# Crystals of space group P6/mmm: mean nearest-neighbour distance and density of states near the Fermi level

The table gives mean nearest-neighbour distance and density of states near the Fermi level for 8 crystals of space group P6/mmm, calculated with LDA in Quantum ESPRESSO.

```
crystal  mean nearest-neighbour distance (Å)  DOS within 0.2 eV of the Fermi level (states/eV per atom)
TiB2                                  1.9343                                                      0.121
LaZn5                                 2.6492                                                      0.389
LaHg2                                 3.0188                                                      0.660
SrPd5                                 2.7189                                                      0.862
HfB2                                  2.0228                                                      0.099
WSi2                                  2.5011                                                      0.419
ZrB2                                  2.0442                                                      0.096
ZrAl2                                 2.6631                                                      0.380
```

Crystals with a higher density of states near the Fermi level mostly have a larger mean nearest-neighbour distance as well. The tendency fails for TiB2 and ZrB2: density of states near the Fermi level 0.121 states/eV per atom against 0.096 states/eV per atom, mean nearest-neighbour distance 1.9343 Å against 2.0442 Å. The crystal with the higher density of states near the Fermi level, TiB2, has the smaller mean nearest-neighbour distance.

At the ends of the mean nearest-neighbour distance range stand TiB2, with 1.9343 Å, and LaHg2, with 3.0188 Å. For TiB2 1.9343 Å, ZrB2 2.0442 Å, HfB2 2.0228 Å, which differ only in one element from the same group, the mean nearest-neighbour distance follows no single direction.